**Summary of volume per atom and density for elemental crystals**

For 15 elemental crystals, the volume per atom and density were calculated with revPBE, using the unnamed plane-wave code, and are summarised in the table.

```
crystal        volume per atom (Å³)  density (g/cm³)
Sr (P6/mmm)                    58.2             2.50
Ca (P6_3/mmc)                  44.1             1.51
Lu (bcc)                       30.6             9.48
Au (diamond)                   30.3            10.81
Sn (hcp)                       28.3             6.96
Mg (hcp)                       23.6             1.71
Ge (Pm-3n)                     20.3             5.95
Ge (hcp)                       19.7             6.12
Ti (P6/mmm)                    17.5             4.54
W (P6_3/mmc)                   16.7            18.33
Re (P6_3/mmc)                  15.1            20.53
Si (Pm-3n)                     15.0             3.11
Si (fcc)                       14.6             3.20
Co (P6_3/mmc)                  11.1             8.79
C (diamond)                     5.8             3.46
```

Values of the volume per atom range from 5.8 Å³ for C to 58.2 Å³ for Sr. No consistent tendency linking the volume per atom to the density is observed in the table. Mean atomic mass divided by volume per atom gives the density. When u and Å³ are used, the value is converted to g/cm³ with a factor of 1.6605. Although the volume per atom is almost equal for Re and Si (Pm-3n) (15.1 Å³ against 15.0 Å³), the density differs clearly, at 20.53 g/cm³ and 3.11 g/cm³.